**Calculated minimum direct gaps for crystals that contain silicon**

The table lists minimum direct gaps for 15 crystals that contain silicon, calculated with GLLB-SC in GPAW 26.7.0. Structural relaxation was carried out in advance with PBEsol, and the values were calculated for those structures. The mean atomic mass in the table comes from the formula of each crystal rather than from the calculations.

```
crystal	structure	minimum direct gap (eV)	mean atomic mass (u)
Si3SnC4	Amm2	2.218	31.38
MgSiP2	Pna2_1	3.267	28.58
Si3SnO8	Fmm2	6.806	27.58
HfSi2GeSn2N8	Cm	2.363	46.91
MgSiN2	I-42d	6.625	20.10
Si5CN8	I-4	4.526	18.89
MgZnSi2N4	P2_1	6.062	25.24
SnSiO4	P2_1/c	4.386	35.13
SiC3	Imm2	1.633	16.03
LiSiBO4	I-4	11.012	15.69
Si2Ge	P3m1	1.721	42.93
SiGeO4	I4_1md	5.280	27.45
Si3As4	P31c	0.658	54.85
SiGe3	R3m	0.707	61.49
HfSi5N8	R-3m	3.825	30.78
```

- The largest minimum direct gap in the table belongs to LiSiBO4 (11.012 eV), the smallest to Si3As4 (0.658 eV).
- Crystals with a larger minimum direct gap tend to have a lower mean atomic mass, though not in every case.
- The tendency does not hold for SnSiO4 and SiC3. Although the minimum direct gap of SnSiO4 is larger (4.386 eV compared with 1.633 eV), its mean atomic mass of 35.13 u is higher than the 16.03 u of SiC3.
- Of the crystals in the table, 4 contain oxygen. Their mean minimum direct gap is 6.871 eV, against 3.055 eV for the others.

Whether every crystal considered here can be made is not something these calculations can establish, and some exist only on paper.